# Density, band gap and mean nearest-neighbour distance of crystals of space group I-4m2 that contain phosphorus

Each row of the table belongs to one of 15 crystals of space group I-4m2 that contain phosphorus and gives density, band gap and mean nearest-neighbour distance, calculated with PBEsol in SIESTA. Keep in mind that PBEsol usually gives band gaps smaller than those measured.

| crystal | density (g/cm³) | band gap (eV) | mean nearest-neighbour distance (Å) |
|---|---|---|---|
| GaSb2P3 | 4.470 | 0.0 | 2.518 |
| Ti4PC | 4.247 | 0.0 | 2.148 |
| In2BAsP2 | 4.913 | 0.0 | 2.348 |
| In3SbP2 | 5.086 | 0.0 | 2.624 |
| In5As2P3 | 5.027 | 0.2 | 2.586 |
| Ga3P2N | 4.598 | 0.2 | 2.200 |
| GaIn4As2P3 | 4.974 | 0.3 | 2.538 |
| GaB2P3 | 3.561 | 0.4 | 2.062 |
| K5SrCaP3 | 2.181 | 0.5 | 3.227 |
| AlIn2AsP2 | 4.385 | 0.9 | 2.497 |
| B3PN2 | 3.296 | 1.2 | 1.675 |
| Al2Ga2InP5 | 3.561 | 1.3 | 2.397 |
| Al5As3P2 | 3.151 | 1.3 | 2.423 |
| Al3AsP2 | 2.799 | 1.3 | 2.400 |
| Al2GaP3 | 2.903 | 1.5 | 2.375 |

The band gap and the density tend to move in opposite directions: a crystal whose band gap is larger usually has a lower density. Compare GaIn4As2P3 with Ti4PC: GaIn4As2P3 has the larger band gap, 0.3 eV against 0.0 eV, and still its density (4.974 g/cm³) is higher than that of Ti4PC (4.247 g/cm³). Likewise, Al2Ga2InP5 has a larger band gap than K5SrCaP3 (1.3 eV vs. 0.5 eV), and still the density of Al2Ga2InP5, 3.561 g/cm³, is higher than that of K5SrCaP3, 2.181 g/cm³. On average, the band gap is 1.3 eV for the 5 crystals that contain aluminium and 0.3 eV for the others.